Calculated lattice parameter a and formation energy of crystals of space group I-42d that contain tellurium

This table gathers lattice parameter a and formation energy for 8 crystals of space group I-42d that contain tellurium. All of them came from PBEsol calculations run in CP2K.

```
crystal  a (Å)  formation energy (eV/atom)
In2SnTe  6.633                     -0.0968
AlAuTe2  6.248                     -0.1920
GaAgTe2  6.328                     -0.2076
AlAgTe2  6.360                     -0.2829
Lu2SnTe  6.604                     -0.2882
Sc2SnTe  6.392                     -0.3115
LiInTe2  6.447                     -0.5588
LiAlTe2  6.364                     -0.6389
```

The largest lattice parameter a belonged to In2SnTe (6.633 Å), the smallest to AlAuTe2 (6.248 Å). The lattice parameters a did not follow the formation energies in any evident way. The mean lattice parameter a was 6.543 Å for the 3 crystals that contain tin and 6.349 Å for the remainder.